The Debye temperature, band gap, mean nearest-neighbour distance and Poisson's ratio of 13 crystals that contain arsenic were calculated with r2SCAN in VASP, and the results are collected in the following table.

\begin{tabular}{lrrrrr}
\hline
crystal & structure & elastic Debye temperature (K) & band gap (eV) & mean nearest-neighbour distance (Å) & Poisson's ratio \\
\hline
TiAs & zinc blende & 150.22 & 0.00 & 2.48 & 0.46 \\
Sr3As2 & Immm & 182.86 & 0.38 & 3.11 & 0.31 \\
CdPbAs2 & I-42d & 192.40 & 0.00 & 2.68 & 0.31 \\
Sr3As2 & R-3c & 199.68 & 1.27 & 3.08 & 0.31 \\
CdSnAs2 & I-42d & 234.31 & 0.00 & 2.63 & 0.30 \\
In2CdSnAs4 & I-42m & 240.81 & 0.00 & 2.63 & 0.29 \\
InAs & rock salt & 255.20 & 0.00 & 2.84 & 0.30 \\
Ga2InAs3 & P3m1 & 302.69 & 0.27 & 2.48 & 0.25 \\
AlGa3SbAs3 & R3m & 333.04 & 0.66 & 2.49 & 0.24 \\
AlGaIn2As2P2 & Fmm2 & 334.33 & 1.18 & 2.45 & 0.27 \\
Ga3AsP2 & Imm2 & 411.12 & 1.73 & 2.37 & 0.24 \\
Ga4AsP3 & I-42m & 422.62 & 1.70 & 2.37 & 0.23 \\
CoAs & Pnma & 460.15 & 0.00 & 2.28 & 0.27 \\
\hline
\end{tabular}

Of all the crystals in the table, CoAs has the highest Debye temperature, 460.15 K, and TiAs the lowest, 150.22 K. Broadly speaking, the crystals with a higher Debye temperature are those with a lower Poisson's ratio, though the link is a tendency rather than a rule. CoAs and AlGa3SbAs3 go against this tendency. CoAs has the higher Debye temperature (460.15 K against 333.04 K), yet its Poisson's ratio is higher: 0.27 against 0.24. If we split the table, the 3 crystals that contain phosphorus come to a mean Debye temperature of 389.36 K, and the remaining ones to 255.14 K.